Here are 14 crystals of the CsCl type, each with its mean nearest-neighbour distance, elastic constant C44 and elastic constant C11 as calculated with EAM in LAMMPS.

| crystal | mean nearest-neighbour distance (Å) | C44 (GPa) | C11 (GPa) |
|---|---|---|---|
| AgPb | 3.11 | 27.4 | 70 |
| MgAg | 2.95 | 50.6 | 73 |
| MgAu | 2.92 | 65.9 | 86 |
| CuAg | 2.68 | 62.4 | 106 |
| CoAg | 2.64 | 73.1 | 107 |
| CoCu | 2.48 | 102.7 | 117 |
| TiAg | 2.85 | 70.6 | 122 |
| TiCu | 2.67 | 84.1 | 125 |
| TiAu | 2.86 | 58.5 | 134 |
| AuPd | 2.75 | 69.8 | 155 |
| TiPd | 2.79 | 81.9 | 155 |
| TaCu | 2.66 | 98.4 | 157 |
| TiPt | 2.79 | 78.7 | 174 |
| FePd | 2.58 | 91.3 | 187 |

The mean nearest-neighbour distance mostly goes down as the elastic constant C44 goes up. TiAg and CuAg go against this. TiAg has the higher elastic constant C44 (70.6 GPa against 62.4 GPa), yet its mean nearest-neighbour distance is larger (2.85 Å against 2.68 Å).

AgPb has the largest mean nearest-neighbour distance in the table, at 3.11 Å. CoCu has the smallest mean nearest-neighbour distance, at 2.48 Å. Here is a series in which a single element moves down its group: TiCu 2.67 Å, TiAg 2.85 Å, TiAu 2.86 Å. The mean nearest-neighbour distance goes up at every step.